What follows is a table of 12 crystals that contain ruthenium together with their maximum atomic spin moment, mean nearest-neighbour distance and formation energy. The values are not measured but calculated, using WC as implemented in SIESTA 5.4.2. The column of mean atomic masses is derived from the formulae and does not depend on the calculations.

| crystal | structure | mean atomic mass (u) | max. spin moment of an atom (μB) | mean nearest-neighbour distance (Å) | formation energy (eV/atom) |
|---|---|---|---|---|---|
| CoRu5 | P-3m1 | 94.0 | 1.119 | 2.587 | 0.06 |
| NiCu2Ru | P4/mmm | 71.7 | 0.703 | 2.505 | 0.32 |
| Ti2FeRuO6 | R3 | 34.9 | 3.435 | 1.941 | −2.32 |
| MnRuO3 | R3c | 40.8 | 3.305 | 1.940 | −1.36 |
| TaRuGePbO6 | F-43m | 65.8 | 0.615 | 2.140 | −1.63 |
| Co2Ni3PdRu2 | Pmm2 | 75.3 | 1.478 | 2.513 | 0.20 |
| TiFeRuBiO6 | R3 | 51.0 | 3.613 | 2.014 | −1.63 |
| Ca2LiRuO6 | I4/m | 28.4 | 0.418 | 1.997 | −2.03 |
| CoNiRu2 | P2/m | 79.9 | 1.691 | 2.506 | 0.40 |
| MnCoRu2O6 | R3 | 41.2 | 2.772 | 1.932 | −1.17 |
| Sc2FeRuO6 | R3 | 34.3 | 3.561 | 2.003 | −2.48 |
| CoRu3 | Imm2 | 90.5 | 0.407 | 2.570 | 0.09 |

Comparing the formation energy with the mean atomic mass, one finds that the two mostly rise together, a higher formation energy going with a higher mean atomic mass in most of the table. Compare NiCu2Ru and CoRu5. Although the formation energy of NiCu2Ru is higher (0.32 eV/atom against 0.06 eV/atom), its mean atomic mass (71.7 u) is lower than the 94.0 u of CoRu5.